**Calculated values of minimum direct gaps for crystals of space group Fm-3m**

The table lists the minimum direct gaps of 16 crystals of space group Fm-3m, calculated with PBE in FLEUR. The calculations used structures relaxed beforehand with r2SCAN. The mean atomic masses were derived from the formulas alone.

| crystal | minimum direct gap (eV) | mean atomic mass (u) |
|---|---|---|
| Ag2PtCl6 | 1.4 | 69.28 |
| Cs2AgBiCl6 | 2.8 | 79.54 |
| K2SiF6 | 7.7 | 24.47 |
| Ba2TiPbO6 | 1.6 | 62.57 |
| ScTaGe2O6 | 1.7 | 46.72 |
| K2SeBr6 | 2.0 | 70.73 |
| CsTlF3 | 2.7 | 78.86 |
| Cs2TiCl6 | 2.3 | 58.49 |
| K2PtBr6 | 1.1 | 83.63 |
| KZr2BiO6 | 0.9 | 52.65 |
| Rb2SnCl6 | 2.6 | 55.82 |
| NaLaZr2O6 | 2.6 | 44.03 |
| Cs2AgSbBr6 | 1.9 | 97.49 |
| Cs2YAgBr6 | 3.7 | 94.20 |
| Ba2CaMoO6 | 2.2 | 50.67 |
| SrSn2PbO6 | 1.4 | 62.82 |

Across the table, the minimum direct gap ranged from 0.9 eV for KZr2BiO6 to 7.7 eV for K2SiF6. In this set, the minimum direct gap did not follow the mean atomic mass in any clear way.